Point defects in crystals that contain niobium: change in volume per atom and distance to the site's neighbours

Calculations with r2SCAN in the unnamed code give the change in volume per atom and distance to the site's neighbours of the 14 point defects in crystals that contain niobium listed here.

```json
[
  {"crystal": "ScNbB2", "crystal structure": "Pmn2_1", "defect": "N-doped, cell of 32 atoms", "change in volume (%)": -0.743, "mean distance to neighbours (Å)": 1.9339},
  {"crystal": "KNbO3", "crystal structure": "Amm2", "defect": "Mo-doped, cell of 30 atoms", "change in volume (%)": -2.064, "mean distance to neighbours (Å)": 1.9546},
  {"crystal": "Nb4O5", "crystal structure": "P4_2/nmc", "defect": "Ti-doped, cell of 36 atoms", "change in volume (%)": -0.379, "mean distance to neighbours (Å)": 2.0518},
  {"crystal": "Ti6NbN7", "crystal structure": "R-3m", "defect": "14.3% C", "change in volume (%)": 0.995, "mean distance to neighbours (Å)": 2.1454},
  {"crystal": "NbSbO4", "crystal structure": "Pna2_1", "defect": "25% Sn", "change in volume (%)": -0.115, "mean distance to neighbours (Å)": 2.1770},
  {"crystal": "Nb4N3", "crystal structure": "I4/mmm", "defect": "B-doped, cell of 35 atoms", "change in volume (%)": 0.990, "mean distance to neighbours (Å)": 2.1878},
  {"crystal": "Nb3CN2", "crystal structure": "Amm2", "defect": "6.67% V", "change in volume (%)": -1.252, "mean distance to neighbours (Å)": 2.1890},
  {"crystal": "HfNb3Mo2N6", "crystal structure": "P3m1", "defect": "Cr-doped, cell of 48 atoms", "change in volume (%)": -0.026, "mean distance to neighbours (Å)": 2.2355},
  {"crystal": "NbO", "crystal structure": "Pm-3m", "defect": "S-doped, cell of 24 atoms", "change in volume (%)": 4.117, "mean distance to neighbours (Å)": 2.3145},
  {"crystal": "TaNb2C3", "crystal structure": "Immm", "defect": "Pb-doped, +2% biaxial strain in the (001) plane, cell of 30 atoms", "change in volume (%)": 1.213, "mean distance to neighbours (Å)": 2.3518},
  {"crystal": "Nb4PC2S", "crystal structure": "P-6m2", "defect": "O-doped, +2.4% biaxial strain in the (0001) plane, cell of 32 atoms", "change in volume (%)": 0.339, "mean distance to neighbours (Å)": 2.4272},
  {"crystal": "TaNb6C7", "crystal structure": "R-3m", "defect": "16.7% Bi", "change in volume (%)": 6.482, "mean distance to neighbours (Å)": 2.5500},
  {"crystal": "Ti2NbSi2", "crystal structure": "P4/mbm", "defect": "Zr-doped, cell of 30 atoms", "change in volume (%)": 1.427, "mean distance to neighbours (Å)": 2.6956},
  {"crystal": "NbPbS2", "crystal structure": "P6_3/mmc", "defect": "Te-doped, cell of 32 atoms", "change in volume (%)": 2.025, "mean distance to neighbours (Å)": 2.7465}
]
```

Among these crystals, the distance to the site's neighbours is largest for Te-doped NbPbS2 and smallest for N-doped ScNbB2, at 2.7465 Å and 1.9339 Å respectively. There is a tendency for a larger change in volume per atom to go with a larger distance to the site's neighbours. Ti6NbN7 with 14.3% C and Nb3CN2 with 6.67% V go against this tendency. The change in volume per atom of Ti6NbN7 with 14.3% C is larger (0.995 % against -1.252 %), while its distance to the site's neighbours is smaller: 2.1454 Å against 2.1890 Å. On average, the distance to the site's neighbours is 2.1245 Å for the 4 crystals that contain oxygen and 2.3463 Å for the rest.